Using the unnamed code with PBEsol, we calculated the substitution energy, change in volume per atom, maximum gap near the Fermi level and distance to the site's neighbours for 15 cadmium-doped crystals. The table shows what came out.

| crystal | crystal structure | defect | substitution energy (eV) | change in volume (%) | max. gap near the Fermi level (eV) | mean distance to neighbours (Å) |
|---|---|---|---|---|---|---|
| SiO2 | P3_221 | Cd-doped, cell of 54 atoms | 10.843 | 2.59 | 4.8 | 2.04 |
| GaAlN2 | Cm | Cd-doped, cell of 36 atoms | 5.699 | 2.41 | 2.3 | 2.16 |
| ZnCN2 | I-42d | Cd-doped, cell of 48 atoms | 0.795 | 2.02 | 3.3 | 2.19 |
| PbTiO3 | P4mm | Cd-doped, cell of 40 atoms | 8.831 | 6.55 | 1.9 | 2.20 |
| TiZnO3 | R-3 | Cd-doped, cell of 40 atoms | 0.855 | 1.81 | 3.1 | 2.25 |
| ScN | zinc blende | Cd-doped, cell of 32 atoms | 5.645 | 0.68 | 2.3 | 2.25 |
| ZnO | rock salt | Cd-doped, cell of 32 atoms | 1.027 | 2.21 | 0.5 | 2.25 |
| Sc2GaN3 | Cmc2_1 | Cd-doped, cell of 36 atoms | 5.741 | 1.02 | 1.4 | 2.29 |
| ZnH4SeN2 | P2_1 | Cd-doped, cell of 32 atoms | 0.419 | 3.46 | 2.2 | 2.30 |
| YScGaN3 | P3m1 | Cd-doped, cell of 24 atoms | 6.178 | 1.32 | 1.1 | 2.35 |
| Al4Ga4As5P3 | Pm | Cd-doped, cell of 32 atoms | 1.244 | 1.11 | 1.0 | 2.53 |
| Mg2AlAgTe4 | I-42m | Cd-doped, cell of 40 atoms | 1.108 | 0.76 | 1.6 | 2.79 |
| NaLiAg2Cl4 | Pmm2 | Cd-doped, cell of 32 atoms | 2.965 | 2.78 | 1.2 | 2.85 |
| PbTe | rock salt | Cd-doped, cell of 32 atoms | 0.426 | -1.12 | 0.4 | 3.10 |
| Tl2BiSbTe4 | P-1 | Cd-doped, cell of 32 atoms | 0.580 | -1.83 | 0.3 | 3.16 |

Crystals with a larger maximum gap near the Fermi level mostly have a smaller distance to the site's neighbours. The tendency does not hold everywhere. Compare Cd-doped Mg2AlAgTe4 and Cd-doped ZnO: the maximum gap near the Fermi level is 1.6 eV for Cd-doped Mg2AlAgTe4 and 0.5 eV for Cd-doped ZnO, while the distance to the site's neighbours is 2.79 Å for Cd-doped Mg2AlAgTe4 and 2.25 Å for Cd-doped ZnO, so the distance to the site's neighbours of Cd-doped Mg2AlAgTe4 is larger. The 3 crystals that contain tellurium have a mean maximum gap near the Fermi level of 0.8 eV, the others one of 2.1 eV. The defect energies are for neutral defects, with atoms exchanged with the pure elements.